Computed minimum direct gaps across crystals that contain oxygen

Here are 13 crystals that contain oxygen, with their minimum direct gaps as calculated with PBE+U using Quantum ESPRESSO. These values rest on structures that had already been relaxed with a different method, PBEsol. Of all the numbers in the table, only the mean atomic mass is fixed by the formula instead of calculated.

```
crystal     structure  minimum direct gap (eV)  mean atomic mass (u)
SiGeO4            I-4                    4.885                 27.45
Si2GeO6            C2                    4.742                 24.98
Zr2GeO6            C2                    4.293                 39.01
Hf2GeO6            C2                    4.225                 58.40
MgAl4CdO8       F-43m                    3.646                 26.62
Ca3TiO5        I4/mcm                    3.087                 27.57
GeO2         I4_1/amd                    2.985                 34.88
BaSrHfTiO6       Pmmm                    2.784                 54.73
CdTiO3           Pnma                    2.494                 41.65
HfSi2SnO8        Pmmm                    2.029                 40.11
TaSbO5           I4mm                    2.026                 54.67
TiSi2SnO8        Pmmm                    1.867                 29.23
TiSiO4           Cmmm                    1.463                 23.32
```

Knowing the mean atomic mass of a crystal here says little about its minimum direct gap. SiGeO4 tops the list for minimum direct gap with 4.885 eV, while TiSiO4 comes last with 1.463 eV.